# Results for crystals that contain tin: Fermi velocity and density of states near the Fermi level

The table below lists the Fermi velocity and density of states near the Fermi level of 7 crystals that contain tin, which I calculated with AM05 in Elk 10.4.9. The geometries used here come from an earlier relaxation with PBE, which is a different method. I have included the mean atomic mass, but it was not calculated in the same sense as the other columns. It comes from the formula alone.

| crystal | structure | mean Fermi velocity (×10⁵ m/s) | mean atomic mass (u) | DOS within 0.2 eV of the Fermi level (states/eV per atom) |
|---|---|---|---|---|
| CuAuSn2 | P-3m1 | 11.2 | 124.5 | 0.33 |
| CuSn | NiAs type | 11.0 | 91.1 | 0.33 |
| Li2AgSn | F-43m | 10.0 | 60.1 | 0.27 |
| AgSn2 | P6/mmm | 9.0 | 115.1 | 0.44 |
| InAuSn2 | P-3m1 | 9.0 | 137.3 | 0.38 |
| AuPdSn2 | P-3m1 | 8.9 | 135.2 | 0.39 |
| VCo2Sn | Heusler | 1.5 | 71.9 | 1.15 |

Of the crystals in the table, CuAuSn2 has the highest Fermi velocity (11.2 ×10⁵ m/s) and VCo2Sn the lowest (1.5 ×10⁵ m/s). Where the Fermi velocity is higher, the density of states near the Fermi level is mostly lower. Compare CuAuSn2 and Li2AgSn. The Fermi velocity is 11.2 ×10⁵ m/s for CuAuSn2 and 10.0 ×10⁵ m/s for Li2AgSn, the density of states near the Fermi level 0.33 states/eV per atom and 0.27 states/eV per atom. Here the crystal with the higher Fermi velocity has the higher density of states near the Fermi level, contrary to the trend.